This brief covers 6 crystals that contain lutetium. The density of states near the Fermi level, elastic constant C44 and Poisson's ratio in the table come from my rev-vdW-DF2 calculations in CP2K. I took the mean atomic mass from the formula, not from the calculations.

```
crystal              DOS within 0.2 eV of the Fermi level (states/eV per atom)  mean atomic mass (u)  C44 (GPa)  Poisson's ratio
LuAl3 (Cu3Au type)                                                         0.3                 63.98       65.2             0.18
LuAl2 (cubic Laves)                                                        0.6                 76.31       57.1             0.20
LuH2 (fluorite)                                                            0.2                 59.00       81.5             0.23
LuGa3 (Cu3Au type)                                                         0.4                 96.03       39.4             0.27
LuZn (CsCl type)                                                           0.9                120.17       54.4             0.27
LuMg3 (Cu3Au type)                                                         0.8                 61.97       39.0             0.34
```

For Poisson's ratio, the range runs from 0.18 for LuAl3 up to 0.34 for LuMg3. I see a tendency for a higher Poisson's ratio to go with a lower elastic constant C44. It is not without exceptions. I note an exception in LuH2 and LuAl3. The Poisson's ratio is 0.23 for LuH2 and 0.18 for LuAl3, and the elastic constant C44 is 81.5 GPa and 65.2 GPa, so the elastic constant C44 of LuH2 is higher.